## Results for crystals that contain cobalt: density, maximum zone-centre phonon frequency without LO shift and minimum optical phonon frequency

We ran PET-OMat-S calculations in UPET for 13 crystals that contain cobalt, and the table shows the resulting density, maximum zone-centre phonon frequency without LO shift and minimum optical phonon frequency.

| crystal | density (g/cm³) | max. phonon at Γ, no LO shift (cm⁻¹) | min. optical phonon at Γ (cm⁻¹) |
|---|---|---|---|
| KCoO2 (I-42d) | 3.451 | 618.09 | -51 |
| Co3Ni3Sn4S4 (Cm) | 7.021 | 403.92 | 63 |
| Co2IrSi6 (Immm) | 6.389 | 397.33 | 109 |
| Al4Co3Rh (Im-3m) | 6.621 | 392.29 | 168 |
| Co2NiRuSi8 (Cm) | 5.111 | 358.81 | 80 |
| TiAl4Co (R-3m) | 3.422 | 355.40 | 163 |
| TiAl2Co3 (P-3m1) | 6.384 | 341.06 | 194 |
| AlCoNiIr (Pmmm) | 11.290 | 335.80 | 131 |
| Mn2CoNi5 (Pmmm) | 8.547 | 285.51 | 154 |
| ZnFeCoSi (F-43m) | 7.167 | 272.18 | 146 |
| FeCo2Ni (I4/mmm) | 8.731 | 263.26 | 192 |
| CoNiPdPt (P4mm) | 13.083 | 229.36 | 92 |
| Co3Pd3Sn2 (R-3m) | 10.120 | 210.03 | 58 |

If you sort by density, CoNiPdPt comes out on top with 13.083 g/cm³, while TiAl4Co sits at the bottom with 3.422 g/cm³. On the whole, maximum zone-centre phonon frequency without LO shift and density move in opposite directions here: a higher maximum zone-centre phonon frequency without LO shift usually comes with a lower density. One exception is Co3Ni3Sn4S4. Its maximum zone-centre phonon frequency without LO shift is higher than that of TiAl4Co (403.92 cm⁻¹ against 355.40 cm⁻¹), yet its density is higher (7.021 g/cm³ against 3.422 g/cm³). Averaged over the 6 crystals that contain nickel, the density is 8.964 g/cm³. For the remaining crystals it is 6.222 g/cm³. With a maximum zone-centre phonon frequency without LO shift of 341.06 cm⁻¹ for TiAl2Co3 and 335.80 cm⁻¹ for AlCoNiIr, the two are almost equal in maximum zone-centre phonon frequency without LO shift. Their density values, 6.384 g/cm³ and 11.290 g/cm³, are not.

In the phonon table below, a negative frequency stands for an imaginary one. An imaginary frequency means the structure is not stable in this form.